I ran r2SCAN calculations in VASP on 18 crystals that contain cadmium to get their volume per atom and band gap. The table gives the results.

```
crystal        structure  volume per atom (Å³)  band gap (eV)
MgCd5As4           P-42m                 25.53            0.0
CdSn2PbS4         P4/mmm                 24.03            0.0
ThLa2Cd3Ir3         Amm2                 22.91            0.0
MgCd2        cubic Laves                 22.04            0.0
MnCdTe2            P-3m1                 26.77            0.0
CdAu           CsCl type                 18.96            0.0
Li2CdSb          Heusler                 19.47            0.0
CdGeCO              P3m1                 15.35            0.0
InCdAsTe             R3m                 31.68            0.0
Cd2HgTe3              Pm                 35.36            0.5
Cd4HgSe5          P6_3mc                 29.09            0.5
MgCdSe2            P-6m2                 26.22            0.8
CdCu2GeS4          I-42m                 19.79            0.8
In2CdTe4              P1                 36.31            0.8
CdBr2           fluorite                 27.94            0.9
Mg3CdS4             C2/m                 18.28            2.4
CdTiO3               R3c                 11.35            2.9
Cs2CdCl4          I4/mmm                 33.95            3.8
```

- The largest volume per atom here belongs to In2CdTe4, at 36.31 Å³. At the other end is CdTiO3, with 11.35 Å³.
- Knowing the band gap of a crystal in this table tells me little about its volume per atom.
- The 4 crystals that contain tellurium have a mean volume per atom of 32.53 Å³, the others one of 22.49 Å³.